The table below holds the elastic constant C12 and elastic constant C11 for 9 crystals of space group P4_2/mmc. All values are computed with r2SCAN in the unnamed code.

```
crystal	C12 (GPa)	C11 (GPa)
SnSe	18	38.76
PdSe	44	119.44
LiCuS	42	121.61
NiSe	22	155.14
PtSe	49	172.23
CuO	88	228.20
NiO	95	328.72
TaW3	157	555.70
ReW3	192	602.15
```

In this table ReW3 reaches the highest elastic constant C11, 602.15 GPa, while SnSe has the lowest elastic constant C11, 38.76 GPa. Crystals with a higher elastic constant C11 mostly have a higher elastic constant C12 as well. Compare NiSe with PdSe. With 155.14 GPa against 119.44 GPa, NiSe has a higher elastic constant C11, yet its elastic constant C12 of 22 GPa is lower than the 44 GPa of PdSe. The elastic constant C11 goes up and down along NiSe 155.14 GPa, PdSe 119.44 GPa, PtSe 172.23 GPa, although only one element changes, down a group.